The table below lists the band gap and lattice parameter a of 10 crystals of space group Pmm2 that contain hydrogen, all calculated with PBE in GPAW.

\begin{tabular}{lrr}
\hline
crystal & band gap (eV) & a (Å) \\
\hline
ZrHfH2 & 0.00 & 3.209 \\
HfHClO & 0.00 & 3.022 \\
BaTiH2Se2 & 0.66 & 3.700 \\
BaTiH2S2 & 0.68 & 3.609 \\
TiHClO & 0.00 & 3.040 \\
ZrTiH2 & 0.00 & 3.084 \\
GeHClO & 1.61 & 3.303 \\
ZrHClO & 0.00 & 3.094 \\
BaTiTe2H2 & 0.28 & 3.836 \\
SnHClO & 1.18 & 3.518 \\
\hline
\end{tabular}

The largest lattice parameter a in the table belongs to BaTiTe2H2, at 3.836 Å, and the smallest to HfHClO, at 3.022 Å. There is a tendency here: where the band gap is larger, the lattice parameter a is mostly larger as well. The tendency does not always hold. For GeHClO the band gap is 1.61 eV, for BaTiTe2H2 it is 0.28 eV. The lattice parameter a of GeHClO is 3.303 Å, which is smaller than the 3.836 Å of BaTiTe2H2. If we change only one element and move it down its group, the lattice parameter a does not change in one direction: TiHClO 3.040 Å, ZrHClO 3.094 Å, HfHClO 3.022 Å. If we separate out the 3 crystals that contain barium, their mean lattice parameter a is 3.715 Å, against 3.181 Å for the rest.